For 17 crystals that contain silicon, the elastic constant C11 and volume per atom given below were obtained from MACE-MPA-0+D3(BJ) calculations performed with MACE 0.3.16.

| crystal | structure | C11 (GPa) | volume per atom (Å³) |
|---|---|---|---|
| TiSiO4 | I4_1md | 493.46 | 9.2 |
| SiGe5N8 | R-3m | 472.95 | 9.7 |
| Hf2SiGeO8 | I-4 | 422.37 | 10.1 |
| Si4SnC5 | R3m | 389.19 | 11.4 |
| ScNbSi2O8 | I-4m2 | 367.66 | 10.7 |
| Hf5SiN8 | R-3m | 366.75 | 12.1 |
| Zn4SiGeSn2O12 | R3 | 359.81 | 10.3 |
| Si4BiSb3O14 | R-3m | 349.93 | 10.7 |
| Zr2TiSiO8 | I-4 | 321.81 | 10.6 |
| TiSiC2 | P6_3mc | 292.11 | 11.5 |
| Cd2SiSnO6 | R3 | 285.88 | 11.9 |
| SiGe5N8 | I-4 | 275.64 | 11.2 |
| Hf3Si3N8 | P-6 | 158.41 | 13.1 |
| Zr3Si3N8 | P-6 | 128.50 | 13.1 |
| Mg2Si | antifluorite | 106.58 | 20.3 |
| SiO2 | P3_221 | 81.92 | 12.6 |
| ZrHfTiSiSe8 | I-4 | 80.17 | 22.0 |

Of all entries, TiSiO4 shows the highest elastic constant C11, 493.46 GPa, and ZrHfTiSiSe8 the lowest, 80.17 GPa. As a rule, though not without exceptions, crystals whose volume per atom is larger have a lower elastic constant C11.

An exception is Si4SnC5: its volume per atom (11.4 Å³) is larger than that of Zr2TiSiO8 (10.6 Å³), yet its elastic constant C11 (389.19 GPa) is higher than that of Zr2TiSiO8 (321.81 GPa). The trend is also broken by Hf5SiN8 relative to SiGe5N8 (I-4): despite a larger volume per atom (12.1 Å³ versus 11.2 Å³), Hf5SiN8 shows an elastic constant C11 of 366.75 GPa, which is higher than the 275.64 GPa of SiGe5N8 (I-4). Those 3 crystals that contain zirconium show a mean elastic constant C11 of 176.83 GPa, whereas the others show 315.90 GPa.